Point defects in crystals that contain germanium compared by outward shift of the neighbours and maximum shift of a host atom

For 10 point defects in crystals that contain germanium, we calculated the outward shift of the neighbours and maximum shift of a host atom with SevenNet-l3i5, using SevenNet, and collect the results here.

```
crystal,crystal structure,defect,mean outward shift of neighbours (Å),max. shift of a host atom (Å)
Si3Ge,P3m1,"Ge vacancy (site 1 of 3), cell of 47 atoms",-0.30,0.301
SiGeSn2O8,C2/m,"Si-on-Sn antisite, cell of 36 atoms",-0.20,0.241
Si2GeN4,Pm,"N vacancy (site 1 of 8), cell of 27 atoms",-0.11,0.437
Ga4GeO8,C2/m,"O vacancy (next to 1 Ga and 2 Ge), cell of 25 atoms",-0.10,0.334
SiGe5N8,I-4,"Si-on-Ge antisite (site 1 of 2), cell of 28 atoms",-0.09,0.098
SiGe,Cm,"Si-on-Ge antisite (site 1 of 5), cell of 30 atoms",-0.05,0.052
Zr2SiGeO8,I-4,"Ge-on-Zr antisite (site 2 of 2), cell of 24 atoms",-0.03,0.106
WSiGe2O8,Cmm2,"O vacancy (site 3 of 4), cell of 23 atoms",0.04,0.634
Si3Ge2C,P3m1,"Ge-on-Si antisite (next to 1 C), cell of 24 atoms",0.06,0.083
HfGeO4,Cmmm,"Hf vacancy, cell of 23 atoms",0.21,0.439
```

The largest maximum shift of a host atom in the table belongs to the O vacancy in WSiGe2O8 (0.634 Å), the smallest to the Si-on-Ge antisite in SiGe (0.052 Å). Within this set, maximum shift of a host atom and outward shift of the neighbours appear unrelated.